The table lists the Young's modulus, volume per atom and elastic constant C12 of 9 crystals that contain phosphorus, calculated with PET-MAD-S 1.6 in UPET 0.3.1.

```
crystal              Young's modulus (GPa)  volume per atom (Å³)  C12 (GPa)
Ga2In4Sb3P3 (P3m1)                   64.96                28.244      32.06
LiPbP (P4_2/mmc)                     18.06                26.172      22.54
Lu4Sb3P (Pm-3m)                     132.92                25.837      16.90
Ga5As4P (I-4m2)                     103.78                22.281      20.85
Ga5As4P (R3m)                       103.79                22.279      37.75
AlCuSn2P4 (I-4)                      91.83                22.098      55.31
Li2LaYCu4P4 (P-3m1)                 127.21                15.564      51.13
NiP2 (Pa-3)                         216.34                13.476      71.95
BP (wurtzite)                       361.56                11.717      72.94
```

The Young's modulus is highest for BP, at 361.56 GPa, and lowest for LiPbP, at 18.06 GPa. Crystals with a higher Young's modulus mostly have a smaller volume per atom. The tendency does not hold for Lu4Sb3P and AlCuSn2P4. Although Lu4Sb3P has a higher Young's modulus (132.92 GPa against 91.83 GPa), its volume per atom of 25.837 Å³ is larger than the 22.098 Å³ of AlCuSn2P4.

Whether all of these crystals can be made is not shown by such calculations. Some exist only on paper.